Table of band gap, electron affinity and ionisation energy for films with (110) faces

Each row gives one of 11 films with (110) faces. The columns hold the band gap, electron affinity and ionisation energy, as calculated with r2SCAN in GPAW. PBEsol was used for the preceding structure relaxation.

| crystal | crystal structure | film | band gap (eV) | electron affinity (eV) | ionisation energy (eV) |
|---|---|---|---|---|---|
| LiAlH4(110) | P-43m | 5.7 Å | 5.132 | 2.30 | 7.4 |
| Sn2IF3(110) | Cmcm | 8.1 Å | 3.136 | 2.55 | 5.7 |
| ZnCdTe2(110) | I-42d | 11.1 Å | 2.020 | 3.41 | 5.4 |
| LiAgCl2(110) | – | 7 Å, Ag at the surface | 2.464 | 3.71 | 6.2 |
| PbTe(110) | rock salt | 9.1 Å | 1.071 | 3.77 | 4.8 |
| GaBi(110) | – | 9 Å, Bi at the surface | 0.279 | 3.92 | 4.2 |
| GaN(110) | zinc blende | 6.4 Å | 2.099 | 3.97 | 6.1 |
| InAs(110) | zinc blende | 10.7 Å | 0.985 | 4.11 | 5.1 |
| Cd2TeSe(110) | – | 9 Å, Se at the surface | 1.595 | 4.13 | 5.7 |
| GaP(110) | zinc blende | 21.1 Å | 1.332 | 4.24 | 5.6 |
| HfSnS4(110) | – | 8 Å, S at the surface | 1.192 | 5.21 | 6.4 |

The band gap is largest for LiAlH4(110), with 5.132 eV. It is smallest for GaBi(110), with 0.279 eV. Sorting by ionisation energy roughly sorts by band gap in the same direction. The match is not exact. HfSnS4(110) has a higher ionisation energy than Sn2IF3(110), at 6.4 eV against 5.7 eV. Yet its band gap is smaller, at 1.192 eV against 3.136 eV.